Table of crystals of two elements with shear modulus, density, volume per atom and elastic constant C12

For 18 crystals of two elements I calculated the shear modulus, density, volume per atom and elastic constant C12 with WC, using SIESTA, and collected the results in the table below.

| crystal | shear modulus (GPa) | density (g/cm³) | volume per atom (Å³) | C12 (GPa) |
|---|---|---|---|---|
| Fe3Au (Cu3Au type) | 54.20 | 11.7 | 12.99 | 176 |
| FeAu3 (Cu3Au type) | 9.06 | 16.6 | 16.20 | 170 |
| HfC (zinc blende) | 23.01 | 10.1 | 15.64 | 166 |
| NbP (I4_1md) | 112.78 | 6.5 | 15.71 | 165 |
| TiAg (CsCl type) | 34.10 | 7.6 | 16.98 | 126 |
| MnAu (CsCl type) | 39.58 | 13.0 | 16.03 | 123 |
| ZnAg3 (Cu3Au type) | 35.51 | 10.0 | 16.09 | 108 |
| Zn3Au (P-6m2) | 44.72 | 11.0 | 14.79 | 107 |
| ZrC (rock salt) | 171.26 | 6.7 | 12.82 | 106 |
| BaO (NiAs type) | 33.43 | 6.4 | 19.97 | 69 |
| Zn2Ge (antifluorite) | 17.58 | 6.4 | 17.50 | 66 |
| TiAl (P4/mmm) | 70.20 | 3.9 | 15.93 | 62 |
| AlGa2 (fluorite) | 3.01 | 4.7 | 19.61 | 58 |
| SrSe2 (I4/mcm) | 25.97 | 5.0 | 27.09 | 53 |
| CdSe2 (Pa-3) | 20.63 | 6.2 | 24.25 | 49 |
| SiGe (P-6m2) | 53.07 | 3.8 | 21.72 | 46 |
| Li2Ag (P6/mmm) | 17.94 | 4.3 | 15.67 | 26 |
| NaGe2 (CdI2 type) | 16.11 | 3.9 | 23.76 | 25 |

In this set, Fe3Au has the highest elastic constant C12, 176 GPa, and NaGe2 the lowest, 25 GPa. Looking down the columns, crystals with a higher density usually also show a higher elastic constant C12. Compare Zn3Au with NbP. Although Zn3Au has the higher density, 11.0 g/cm³ against 6.5 g/cm³, its elastic constant C12 of 107 GPa is lower than that of NbP, 165 GPa. A further case is MnAu against HfC. With 13.0 g/cm³ against 10.1 g/cm³, MnAu has the higher density, but its elastic constant C12 is lower: 123 GPa against 166 GPa. If you take the 4 entries that contain gold, their elastic constant C12 averages 144 GPa. For the others the average is 80 GPa.